The electron affinity, band gap and ionisation energy shown below for 8 sheets that contain selenium were calculated with r2SCAN+D3(BJ), with every run done in GPAW 26.7.0. All calculations start from structures previously relaxed with PBE+D3(BJ).

| crystal | form | electron affinity (eV) | band gap (eV) | ionisation energy (eV) |
|---|---|---|---|---|
| Sb2Se3 | turned 180°, Se over a deeper Se | 4.77 | 0.465 | 5.23 |
| Bi2Se3 | 3 layers | 5.06 | 0.596 | 5.65 |
| Bi2Te2Se | 2 layers | 4.51 | 0.710 | 5.22 |
| BiSbTeSe2 | turned 180°, Se over Se | 4.56 | 1.034 | 5.60 |
| SnSe2 | single layer | 5.24 | 1.052 | 6.29 |
| InSe | 2 layers | 4.48 | 1.427 | 5.91 |
| GaSe | turned 180°, Se over Ga | 3.73 | 2.026 | 5.76 |
| Al2SeS | 2 layers | 4.02 | 2.068 | 6.09 |

On the whole, the higher the ionisation energy, the larger the band gap. The trend has exceptions. SnSe2 has a higher ionisation energy than GaSe (6.29 eV against 5.76 eV), yet its band gap, 1.052 eV, is smaller than that of GaSe, 2.026 eV. For the other crystals the mean ionisation energy is 5.86 eV, whereas the 3 crystals that contain bismuth average 5.49 eV.